## Table of defect formation energy, maximum shift of a host atom and outward shift of the neighbours for point defects in crystals that contain niobium

PET-OMat-S calculations in UPET give the defect formation energy, maximum shift of a host atom and outward shift of the neighbours shown below for 8 point defects in crystals that contain niobium.

| crystal | crystal structure | defect | defect formation energy (eV) | max. shift of a host atom (Å) | mean outward shift of neighbours (Å) |
|---|---|---|---|---|---|
| TaNb2P3 | P-6m2 | P-on-Nb antisite, cell of 24 atoms | 4.1 | 0.076 | 0.032 |
| TaNb2Ru9 | P4/mmm | Nb vacancy, cell of 23 atoms | 4.1 | 0.156 | −0.102 |
| Ta2Nb4AsP5 | Cm | Nb vacancy (site 2 of 4), cell of 35 atoms | 3.6 | 0.048 | −0.029 |
| NbTl3Se2S2 | Fmm2 | S vacancy, cell of 31 atoms | 3.3 | 0.341 | 0.159 |
| ZrNbN2 | P-6m2 | Zr vacancy, cell of 35 atoms | 2.0 | 0.074 | 0.063 |
| Nb2VCN2 | I4/mmm | N vacancy, cell of 29 atoms | 1.6 | 0.150 | −0.023 |
| TiNb4CN4 | C2/m | Nb vacancy (next to 2 C and 4 N), cell of 29 atoms | 1.3 | 0.156 | 0.023 |
| NbMoB4 | Pmmm | Nb-on-Mo antisite, cell of 24 atoms | −1.1 | 0.012 | 0.009 |

For the 3 entries that contain tantalum, the mean defect formation energy comes to 3.9 eV, compared with 1.4 eV for the rest. In this set, the maximum shift of a host atom does not follow the defect formation energy in any clear way. The energies given are for neutral defects and for exchange of atoms with the pure elements.